Calculated effective electron mass, effective hole mass and minimum direct gap of crystals that contain sulfur

The table lists the effective electron mass, effective hole mass and minimum direct gap of 10 crystals that contain sulfur, calculated with rev-vdW-DF2 in VASP 6.6.1. The calculations used structures relaxed at the PBEsol level. Mean atomic masses are derived from the formulae and do not result from the calculations.

| crystal | mean atomic mass (u) | electron mass (mₑ) | hole mass (mₑ) | minimum direct gap (eV) |
|---|---|---|---|---|
| Li2HgSnSe3S (Cm) | 75 | 0.143 | 0.4 | 0.893 |
| Ge3TeSeS (Cm) | 76 | 0.156 | 0.1 | 0.319 |
| ZnS (wurtzite) | 49 | 0.176 | 0.4 | 2.203 |
| In2S3 (Cc) | 65 | 0.195 | 0.6 | 1.529 |
| Ga2S3 (Cc) | 47 | 0.236 | 0.7 | 1.782 |
| Ga2CS (R3m) | 46 | 0.319 | 0.3 | 1.088 |
| K2Hg3Ge2S8 (C2) | 72 | 0.373 | 0.8 | 1.990 |
| ZnPbS2 (R3m) | 84 | 0.475 | 0.6 | 1.555 |
| K2Hg3Pb2S8 (C2) | 90 | 0.486 | 0.9 | 1.170 |
| Nb2S5 (Pmmn) | 49 | 0.606 | 2.3 | 0.836 |

Crystals with a larger effective electron mass tend to have a larger effective hole mass. Compared with In2S3, Ga2CS has a larger effective electron mass (0.319 mₑ against 0.195 mₑ), while its effective hole mass is smaller (0.3 mₑ against 0.6 mₑ). The effective electron mass ranges from 0.143 mₑ for Li2HgSnSe3S to 0.606 mₑ for Nb2S5.